## Gap between filled and empty levels, maximum shift of a host atom and defect formation energy across point defects in crystals that contain oxygen

We look at 10 point defects in crystals that contain oxygen. Their gap between filled and empty levels, maximum shift of a host atom and defect formation energy were calculated with r2SCAN. The code was VASP.

```
crystal   crystal structure                             defect  gap between filled and empty levels (eV)  max. shift of a host atom (Å)  defect formation energy (eV)
Ga2CdO4              spinel   H interstitial, cell of 29 atoms                                       0.0                            0.4                           1.9
ThSeO                P4/nmm       Se vacancy, cell of 23 atoms                                       0.0                            0.1                           4.3
MgRh2O4              spinel       Mg vacancy, cell of 27 atoms                                       0.0                            0.2                           5.8
SrTiO3     cubic perovskite        O vacancy, cell of 39 atoms                                       0.0                            0.1                           6.1
Ca4Sb2O              I4/mmm  Li interstitial, cell of 36 atoms                                       0.0                            0.2                           0.8
TeO2               P4_12_12   F interstitial, cell of 25 atoms                                       0.4                            1.1                          −0.3
YScSi2O7                 C2  Si interstitial, cell of 34 atoms                                       1.8                            1.3                           5.3
NiCO3                  R-3c   O interstitial, cell of 41 atoms                                       1.9                            0.7                           3.6
HfGeO4               I4_1/a   O interstitial, cell of 25 atoms                                       4.8                            0.9                           2.5
SiO2               P4_2/mnm   O interstitial, cell of 25 atoms                                       6.3                            0.6                           5.9
```

There is a tendency here. A larger gap between filled and empty levels mostly means a larger maximum shift of a host atom. The O interstitial in SiO2 and the F interstitial in TeO2 are one exception. The gap between filled and empty levels of the O interstitial in SiO2 is larger (6.3 eV against 0.4 eV). But its maximum shift of a host atom is smaller (0.6 Å against 1.1 Å).